Calculations with PBE+D3(BJ) in the unnamed plane-wave code gave the band gap, lattice parameter c and mean nearest-neighbour distance of the 10 crystals of space group P2 listed here.

```
crystal,band gap (eV),c (Å),mean nearest-neighbour distance (Å)
ScTaCl8,2.1,6.2465,2.3413
PdPtTe2Se2,0.0,6.7971,2.5892
ZrHfI8,1.8,7.1637,2.7723
Zr2HfTaS8,0.0,6.1285,2.4957
ZrHfF8,5.8,5.6298,2.1233
ZrHfCl8,3.6,6.3430,2.3895
ScVCl8,0.6,6.0856,2.2817
HfTiCl8,2.4,6.2304,2.3203
ScNbCl8,1.5,6.2311,2.3457
ZrHfBr8,2.8,6.6846,2.5462
```

As a tendency, the lattice parameter c was larger for crystals with a larger mean nearest-neighbour distance. Against this tendency, the lattice parameter c of Zr2HfTaS8 (6.1285 Å) was smaller than that of ScTaCl8 (6.2465 Å), even though its mean nearest-neighbour distance was larger (2.4957 Å against 2.3413 Å). At 2.7723 Å, ZrHfI8 showed the largest mean nearest-neighbour distance of the table. ZrHfF8 showed the smallest mean nearest-neighbour distance, at 2.1233 Å.